**Computed values of minimum optical phonon frequency, bulk modulus and Young's modulus for crystals that contain arsenic**

For 10 crystals that contain arsenic, the minimum optical phonon frequency, bulk modulus and Young's modulus were calculated with PET-OMat-S, using UPET 0.3.1, and the results are collected in the following table. It should be kept in mind that the mean atomic mass depends only on the formula and is not a computed result.

\begin{tabular}{lrrrrr}
\hline
crystal & structure & min. optical phonon at Γ (cm⁻¹) & bulk modulus (GPa) & Young's modulus (GPa) & mean atomic mass (u) \\
\hline
LaAl2As2 & P-3m1 & 107 & 63.12 & 76.68 & 68.54 \\
Al3Ga3As2PN3 & P31m & 94 & 89.28 & 117.37 & 42.75 \\
Ga5Sb4As & Cm & 50 & 46.09 & 73.29 & 91.06 \\
Y2Sc3InAs6 & Cm & 49 & 74.04 & 99.68 & 73.09 \\
Al2In3SbAs4 & Cm & 48 & 51.60 & 71.32 & 81.99 \\
Al2In4As3P3 & Pmm2 & 44 & 59.62 & 81.97 & 69.24 \\
NiCu3Sb3As5 & Pm & 42 & 84.54 & 70.29 & 82.44 \\
Al7As6P & R3m & 41 & 69.16 & 102.47 & 47.81 \\
Sn6SbAs3 & R-3m & 25 & 34.01 & 15.26 & 105.88 \\
GaIn7Sb7As & R3m & 16 & 38.81 & 44.74 & 112.54 \\
\hline
\end{tabular}

If the crystals are compared pairwise, the one with the higher Young's modulus mostly has the lower mean atomic mass. An exception to this is found in Y2Sc3InAs6 and LaAl2As2. The Young's modulus of Y2Sc3InAs6 is higher (99.68 GPa against 76.68 GPa), yet its mean atomic mass is higher, at 73.09 u compared with 68.54 u. For the 5 crystals that contain antimony, the Young's modulus averages 54.98 GPa. The remaining crystals average 95.63 GPa. Of the crystals listed, Al3Ga3As2PN3 has the highest Young's modulus (117.37 GPa), while Sn6SbAs3 has the lowest Young's modulus (15.26 GPa).

It should be kept in mind that such calculations cannot establish whether every crystal listed can be made. Some are known only on paper.